For each of 8 crystals that contain lanthanum, the table gives maximum zone-centre phonon frequency without LO shift, elastic constant C11 and shear modulus. Values are results of PBEsol calculations carried out with Quantum ESPRESSO.

```
crystal	structure	max. phonon at Γ, no LO shift (cm⁻¹)	C11 (GPa)	shear modulus (GPa)
LaTeF	P4/nmm	260.77	119	38.17
LaP	rock salt	168.62	181	46.40
KLaTi2O6	Fm-3m	838.42	358	113.92
LaAl2	cubic Laves	327.95	147	48.87
LaH2F	P6/mmm	1120.32	109	22.65
LaIr2Si2	I4/mmm	411.40	312	107.33
LaCd	CsCl type	102.75	59	18.09
LaPt2	cubic Laves	208.78	242	73.36
```

The elastic constant C11 and the shear modulus broadly rise together: a higher elastic constant C11 usually comes with a higher shear modulus. LaP and LaAl2 do not follow this tendency. LaP has the higher elastic constant C11 (181 GPa against 147 GPa), but its shear modulus (46.40 GPa) is lower than that of LaAl2 (48.87 GPa). The highest elastic constant C11 in the table belongs to KLaTi2O6 (358 GPa), the lowest to LaCd (59 GPa).